**Table of films that contain antimony with their computed surface energy and band gap**

Let's start with the table. It holds the surface energy and band gap of 6 films that contain antimony, all computed with PBEsol in the unnamed code.

\begin{tabular}{lrrrr}
\hline
crystal & crystal structure & film & surface energy (J/m²) & band gap (eV) \\
\hline
RbSbF6(11-20) & R-3 & 15.5 Å & 0.08 & 5.09 \\
Al3Ga2SbAs4(11-20) & R3m & 4.1 Å & 0.58 & 1.60 \\
BeSnSb2(110) & I-42d & 10.7 Å & 0.72 & 0.00 \\
GaInSb2(010) & Cm & 5.7 Å & 0.28 & 0.00 \\
Al4GaSb5(11-20) & R3m & 6.5 Å & 0.64 & 0.00 \\
Al2SbP(11-20) & R3m & 6.2 Å & 0.72 & 0.00 \\
\hline
\end{tabular}

The 3 crystals that contain aluminium have a mean surface energy of 0.65 J/m². For the rest, the mean is 0.36 J/m². If you sort by surface energy, the band gap tends to drop as you go along. It is a tendency, not a strict rule. One pair that breaks the pattern is Al3Ga2SbAs4(11-20) and GaInSb2(010). The surface energy of Al3Ga2SbAs4(11-20) is 0.58 J/m² and that of GaInSb2(010) is 0.28 J/m², yet the band gap of Al3Ga2SbAs4(11-20), 1.60 eV, is larger than the 0.00 eV of GaInSb2(010).